**Density of states near the Fermi level and work function of films with (001) faces**

This table gives density of states near the Fermi level and work function for 11 films with (001) faces. They were computed in VASP at the PBE+rVV10L level. All calculations use crystal structures relaxed previously with PBE.

```json
[
  {"crystal": "PdSe2(001)", "crystal structure": "Pa-3", "film": "12.5 Å", "DOS within 0.2 eV of the Fermi level (states/eV per atom)": 0.45, "work function (eV)": 4.976},
  {"crystal": "TiAl3Pt(001)", "crystal structure": "–", "film": "10 Å, Pt at the surface", "DOS within 0.2 eV of the Fermi level (states/eV per atom)": 0.77, "work function (eV)": 4.798},
  {"crystal": "LaB12(001)", "crystal structure": "Fm-3m", "film": "7.6 Å", "DOS within 0.2 eV of the Fermi level (states/eV per atom)": 0.42, "work function (eV)": 4.705},
  {"crystal": "AlCo(001)", "crystal structure": "P2_13", "film": "6.9 Å", "DOS within 0.2 eV of the Fermi level (states/eV per atom)": 1.20, "work function (eV)": 4.548},
  {"crystal": "Tc(001)", "crystal structure": "fcc", "film": "3.9 Å", "DOS within 0.2 eV of the Fermi level (states/eV per atom)": 1.28, "work function (eV)": 4.295},
  {"crystal": "In(001)", "crystal structure": "I4/mmm", "film": "9.2 Å", "DOS within 0.2 eV of the Fermi level (states/eV per atom)": 0.54, "work function (eV)": 3.979},
  {"crystal": "TiSi2(001)", "crystal structure": "Fddd", "film": "6.4 Å", "DOS within 0.2 eV of the Fermi level (states/eV per atom)": 0.93, "work function (eV)": 3.866},
  {"crystal": "Al6Cu4Ag2Pt3(001)", "crystal structure": "–", "film": "13 Å, Ag at the surface", "DOS within 0.2 eV of the Fermi level (states/eV per atom)": 0.32, "work function (eV)": 3.788},
  {"crystal": "Nb3Mo4(001)", "crystal structure": "C2/m", "film": "7.1 Å", "DOS within 0.2 eV of the Fermi level (states/eV per atom)": 1.05, "work function (eV)": 3.755},
  {"crystal": "HfN(001)", "crystal structure": "rock salt", "film": "4.5 Å", "DOS within 0.2 eV of the Fermi level (states/eV per atom)": 0.48, "work function (eV)": 3.036},
  {"crystal": "TiN(001)", "crystal structure": "rock salt", "film": "12.8 Å", "DOS within 0.2 eV of the Fermi level (states/eV per atom)": 0.37, "work function (eV)": 3.025}
]
```

PdSe2(001) has the largest work function, 4.976 eV, while TiN(001) has the smallest, 3.025 eV. Within this table, the density of states near the Fermi level does not follow the work function in any clear way.